Calculated values of work function and density of states near the Fermi level are tabulated for 7 films with (110) faces. The method is LDA and the program Quantum ESPRESSO. Before these calculations, the structures were relaxed with PBE.

```
crystal,crystal structure,film,work function (eV),DOS within 0.2 eV of the Fermi level (states/eV per atom)
TiTaC2(110),P4/mmm,13.3 Å,4.173,0.3
ScAg(110),CsCl type,12.2 Å,3.855,1.0
LaC2(110),I4/mmm,5.6 Å,2.569,0.3
Pt(110),fcc,8.4 Å,5.780,2.1
IrMo(110),Pmma,10.6 Å,4.814,0.9
Nb(110),–,"9 Å, Nb at the surface",4.755,1.3
NiPt(110),P4/mmm,9.6 Å,5.682,1.7
```

On the whole, the work function is larger where the density of states near the Fermi level is higher. ScAg(110) and TiTaC2(110) go against this: ScAg(110) has the higher density of states near the Fermi level (1.0 states/eV per atom against 0.3 states/eV per atom), yet its work function is smaller (3.855 eV against 4.173 eV).